GPAW was used to calculate the band gaps of 8 crystals that contain oxygen with RPBE, and the results were entered in the table. The crystal structures had been relaxed beforehand with LDA. The mean atomic mass listed for each crystal followed from its formula and was not computed.

| crystal | mean atomic mass (u) | band gap (eV) |
|---|---|---|
| TiO2 (P4_2/mnm) | 27 | 1.979 |
| BaZrO3 (cubic perovskite) | 55 | 3.298 |
| Si2N2O (Cmc2_1) | 20 | 5.340 |
| MnSnO4 (Cmmm) | 40 | 0.279 |
| TaNb2PbO6 (Amm2) | 67 | 0.000 |
| BaTaNb2O6 (Cm) | 60 | 0.000 |
| SnSiO4 (C2) | 35 | 3.265 |
| WO3 (P-42_1m) | 58 | 0.902 |

A higher mean atomic mass mostly went together with a smaller band gap. The tendency did not hold for BaZrO3 and TiO2. With a higher mean atomic mass (55 u against 27 u), BaZrO3 nevertheless had the larger band gap of the two (3.298 eV against 1.979 eV).

Calculations with RPBE usually underestimate band gaps compared with measurement, so the values here were expected to be too small.